The table lists minimum direct gaps for 15 crystals that contain germanium, calculated with SCAN in GPAW 26.7.0. Before these calculations, the structures were relaxed with r2SCAN. The mean atomic mass is fixed by the chemical formula rather than computed.

```
crystal       structure  minimum direct gap (eV)  mean atomic mass (u)
TaAlSiGeO8        I-4m2                     4.70                 36.39
GeO2             rutile                     2.29                 34.88
Ge3SnO8            C2/m                     1.88                 38.72
GeSnSe2          Cmc2_1                     0.48                 87.32
Cs2GeCl6          Fm-3m                     2.55                 61.24
SiGeO4               P1                     5.12                 27.45
ZrSi2Ge2C          Imm2                     0.45                 50.78
Si5Ge3             Cmm2                     0.60                 44.79
TiGe3O8            C2/m                     2.42                 32.81
SiGe3               R3m                     0.59                 61.49
GeC5               P3m1                     2.98                 22.11
Si3GeO8            P3m1                     5.45                 23.74
Si7Ge             I-42m                     0.92                 33.65
SiGe        zinc blende                     2.11                 50.36
HfGe3O8            P2/m                     2.10                 43.70
```

- In most pairs, the crystal with the higher mean atomic mass has the smaller minimum direct gap.
- Cs2GeCl6 and Si7Ge go against this. The mean atomic mass is 61.24 u for Cs2GeCl6 and 33.65 u for Si7Ge, while the minimum direct gap is 2.55 eV for Cs2GeCl6 and 0.92 eV for Si7Ge, so Cs2GeCl6 has the larger minimum direct gap despite its higher mean atomic mass.
- Likewise, TaAlSiGeO8 has a higher mean atomic mass than TiGe3O8 (36.39 u and 32.81 u), but the minimum direct gap of TaAlSiGeO8 is larger, at 4.70 eV for TaAlSiGeO8 against 2.42 eV for TiGe3O8.
- The minimum direct gap ranges from 0.45 eV for ZrSi2Ge2C up to 5.45 eV for Si3GeO8.
- The 7 crystals that contain oxygen have a mean minimum direct gap of 3.42 eV. The others average 1.33 eV.